Crystals that contain nickel: maximum atomic spin moment and density of states near the Fermi level

The following table gives maximum atomic spin moment and density of states near the Fermi level for 12 crystals that contain nickel. Each value is a calculated one. The method is PBEsol, and the program is GPAW.

| crystal | structure | max. spin moment of an atom (μB) | DOS within 0.2 eV of the Fermi level (states/eV per atom) |
|---|---|---|---|
| ZrNi5 | F-43m | 0.200 | 1.1 |
| Ni2CuIr3 | P3m1 | 0.704 | 1.3 |
| Ni2Rh | CdI2 type | 0.793 | 1.6 |
| NiPt2 | fluorite | 0.884 | 1.3 |
| Co3NiIr2 | C2/m | 1.571 | 1.3 |
| Co3Ni2 | C2/m | 1.685 | 1.0 |
| CoNiPdPt | Pm | 1.910 | 1.2 |
| Fe2CoNi | I4/mmm | 2.515 | 1.2 |
| Fe5Co4Ni | P4/mmm | 2.725 | 0.9 |
| SrMnNiAs2 | I-4m2 | 2.805 | 0.6 |
| FeNi2Pd | Pmm2 | 3.002 | 0.8 |
| MnFeNi3Pt3 | P4mm | 3.312 | 0.8 |

The maximum atomic spin moment ranges from 0.200 μB for ZrNi5 to 3.312 μB for MnFeNi3Pt3. Crystals with a larger maximum atomic spin moment mostly have a lower density of states near the Fermi level. Co3NiIr2 and ZrNi5 go against this trend. Co3NiIr2 has the larger maximum atomic spin moment of the two, 1.571 μB against 0.200 μB. Yet its density of states near the Fermi level is higher: 1.3 states/eV per atom against 1.1 states/eV per atom. Fe2CoNi and Co3Ni2 also break the trend. Fe2CoNi has the larger maximum atomic spin moment, 2.515 μB compared with 1.685 μB. But its density of states near the Fermi level, 1.2 states/eV per atom, is higher than the 1.0 states/eV per atom of Co3Ni2. The 4 crystals that contain iron have a mean maximum atomic spin moment of 2.889 μB. The others have a mean of 1.319 μB.